Films that contain cadmium: electron affinity, surface energy, band gap and ionisation energy

This table lists the electron affinity, surface energy, band gap and ionisation energy of 9 films that contain cadmium, as calculated with PBEsol in VASP.

| crystal | crystal structure | film | electron affinity (eV) | surface energy (J/m²) | band gap (eV) | ionisation energy (eV) |
|---|---|---|---|---|---|---|
| V2Cd2O7(110) | C2/m | 5.4 Å | 4.763 | 0.479 | 2.570 | 7.33 |
| Cd5Te3Se2(100) | I-4m2 | 9.0 Å | 4.113 | 0.279 | 1.249 | 5.36 |
| Mg4CdO5(010) | Immm | 4.4 Å | 2.956 | 0.833 | 2.204 | 5.16 |
| ZnCdSeS(010) | Pmc2_1 | 7.0 Å | 4.013 | 0.378 | 1.758 | 5.77 |
| ZnCdHgTe3(100) | Imm2 | 9.0 Å | 3.976 | 0.247 | 1.091 | 5.07 |
| BaCdSbF(100) | P4/nmm | 4.6 Å | 2.920 | 0.540 | 0.651 | 3.57 |
| V2CdO6(010) | C2/m | 3.5 Å | 5.170 | 0.560 | 2.469 | 7.64 |
| Na2CdCl4(010) | Pbam | 17.7 Å | 3.354 | 0.241 | 3.781 | 7.14 |
| Cd2Hg2Te3Se(11-20) | P3m1 | 6.8 Å | 4.076 | 0.196 | 1.330 | 5.41 |

Band gap ranges from 0.651 eV for BaCdSbF(100) to 3.781 eV for Na2CdCl4(010). As a rule, a larger band gap goes with a higher ionisation energy in this table, though not in every case. Against the tendency, Mg4CdO5(010) has a larger band gap than Cd2Hg2Te3Se(11-20) (2.204 eV against 1.330 eV) and still an ionisation energy that is lower, 5.16 eV against 5.41 eV. A further exception is Na2CdCl4(010): its band gap of 3.781 eV is larger than the 2.469 eV of V2CdO6(010), yet its ionisation energy, 7.14 eV, is lower than that of V2CdO6(010) (7.64 eV). Band gap averages 1.223 eV among the 3 crystals that contain tellurium and 2.239 eV among the others.